Crystals of space group I4_1/a and their mean nearest-neighbour distance and band gap

We calculate the mean nearest-neighbour distance and band gap of 10 crystals of space group I4_1/a with PBE in VASP, and the following table reports the results. The calculations do not produce the mean atomic mass. We obtain it from the formula.

| crystal | mean atomic mass (u) | mean nearest-neighbour distance (Å) | band gap (eV) |
|---|---|---|---|
| HfSiO4 | 45.10 | 1.745 | 4.85 |
| ZrGeO4 | 37.98 | 1.855 | 3.78 |
| AgTcO4 | 44.81 | 1.860 | 1.84 |
| HfTiO4 | 48.39 | 1.905 | 3.18 |
| NaIO4 | 35.65 | 1.932 | 1.87 |
| ScNbO4 | 33.64 | 1.939 | 3.35 |
| HfTaO4 | 70.57 | 2.009 | 0.00 |
| BaAu2O4 | 85.04 | 2.139 | 1.43 |
| HfSnS4 | 70.91 | 2.495 | 0.23 |
| TaBiSe4 | 117.64 | 2.526 | 0.52 |

Among these crystals, HfSiO4 has the largest band gap, 4.85 eV, and HfTaO4 the smallest, 0.00 eV. Crystals with a larger mean nearest-neighbour distance mostly have a smaller band gap. Compare ScNbO4 with AgTcO4. The mean nearest-neighbour distance of ScNbO4 is larger (1.939 Å against 1.860 Å), while its band gap is larger (3.35 eV against 1.84 eV).

The band gaps from PBE tend to be smaller than those found by measurement.